# Band gap, mean nearest-neighbour distance and surface energy of films that contain calcium

The table lists band gap, mean nearest-neighbour distance and surface energy for 12 films that contain calcium, all calculated at the r2SCAN+rVV10 level with the unnamed code.

| crystal | crystal structure | film | band gap (eV) | mean nearest-neighbour distance (Å) | surface energy (J/m²) |
|---|---|---|---|---|---|
| CaSnO3(11-20) | R-3 | 11.0 Å | 2.89 | 2.076 | 1.5 |
| SrCaCu2P2(11-20) | P-3m1 | 8.0 Å | 0.90 | 2.468 | 1.2 |
| Ca4P2O(100) | I4/mmm | 11.3 Å | 0.34 | 2.504 | 1.1 |
| Ca4As2O(100) | I4/mmm | 9.0 Å | 0.88 | 2.561 | 1.1 |
| BaSrCa2Sb2O(100) | I4mm | 7.2 Å | 0.00 | 2.762 | 1.1 |
| Sr2Ca2BiSbO(100) | I4mm | 11.9 Å | 0.00 | 2.739 | 1.1 |
| CaClF(11-20) | P6_3/mmc | 5.9 Å | 5.63 | 2.374 | 0.8 |
| CaF2(110) | fluorite | 9.4 Å | 6.43 | 2.296 | 0.9 |
| Ca2PtO4(100) | Pbam | 11.4 Å | 0.65 | 2.091 | 2.2 |
| Ca3Ag3SbAs2(10-10) | P-62m | 18.7 Å | 0.00 | 2.812 | 1.1 |
| Ca2SnO4(100) | Pbam | 14.3 Å | 2.11 | 2.127 | 2.0 |
| Ca2PbO4(010) | Pbam | 19.8 Å | 1.99 | 2.205 | 1.4 |

A larger mean nearest-neighbour distance tends to come with a smaller band gap in this set. Not every pair fits. CaClF(11-20) has 2.374 Å for the mean nearest-neighbour distance and Ca2PtO4(100) has 2.091 Å, but the band gap of CaClF(11-20) (5.63 eV) is larger than that of Ca2PtO4(100) (0.65 eV). Between CaSnO3(11-20) (2.076 Å) and Ca3Ag3SbAs2(10-10) (2.812 Å) lies the whole spread of mean nearest-neighbour distance in this table.